**Sheets that contain aluminium: calculated ionisation energy and band gap**

Calculated with PBE0@PBE in GPAW, the ionisation energy and band gap of 8 sheets that contain aluminium are collected in the table below. All geometries come from an earlier relaxation with r2SCAN.

\begin{tabular}{lrr}
\hline
crystal & ionisation energy (eV) & band gap (eV) \\
\hline
AlSe & 6.6 & 3.356 \\
AlCl3 & 9.3 & 7.882 \\
AlTe & 5.5 & 2.785 \\
Al3GaTe4 & 5.6 & 2.669 \\
Al3Se2S & 6.7 & 3.377 \\
Al2GaIn3Te2Se4 & 6.4 & 2.977 \\
AlGaTe2 & 5.7 & 2.639 \\
AlGa3Te4 & 5.7 & 2.371 \\
\hline
\end{tabular}

Band gap ranges from 2.371 eV for AlGa3Te4 up to 7.882 eV for AlCl3. As a general tendency, a higher ionisation energy goes with a larger band gap in this table. One exception: AlGa3Te4 has the higher ionisation energy (5.7 eV against 5.5 eV for AlTe), yet its band gap (2.371 eV) is smaller than that of AlTe (2.785 eV). The 5 crystals that contain tellurium have a mean band gap of 2.688 eV. The others average 4.872 eV.